GPAW was used with PBE to calculate density of states near the Fermi level, work function and net spin moment per atom. The calculations cover 12 films that contain cobalt. The table below gives the results.

```
crystal           crystal structure                    film  DOS within 0.2 eV of the Fermi level (states/eV per atom)  work function (eV)  net moment per atom (μB)
MnCoSb(110)            half-Heusler                   6.2 Å                                                       0.93                 4.4                     1.359
MnCoSi(100)                    Pnma                   8.6 Å                                                       0.60                 4.0                     1.337
Co2PdPt(110)                   Pmmm                   6.5 Å                                                       1.13                 5.1                     1.205
CoNiRu(11-20)                  P3m1                   6.5 Å                                                       1.49                 4.5                     0.813
CoPd3(111)               Cu3Au type                   6.7 Å                                                       1.42                 5.0                     0.770
BaMnCoAs2(100)                I-4m2                   6.0 Å                                                       0.64                 3.1                     0.737
ZnCo(10-10)               NiAs type                   9.0 Å                                                       0.89                 4.5                     0.682
AlCo(11-20)                    R-3m                   4.1 Å                                                       1.13                 4.1                     0.546
MnCo2B3(100)                      –  8 Å, Mn at the surface                                                       0.50                 3.5                     0.546
CoCu3(110)                    Fm-3m                   4.1 Å                                                       1.04                 4.7                     0.426
Ga2FeCo3As2(001)                  –  9 Å, Fe at the surface                                                       0.81                 4.3                     0.357
LiCoAs(100)                  P4/nmm                   5.6 Å                                                       0.64                 4.1                     0.117
```

No clear tendency links the density of states near the Fermi level to the net spin moment per atom in these data. Consider the 3 crystals that contain arsenic. Their net spin moment per atom averages 0.404 μB. The remaining crystals average 0.854 μB. The net spin moment per atom is largest for MnCoSb(110) (1.359 μB) and smallest for LiCoAs(100) (0.117 μB).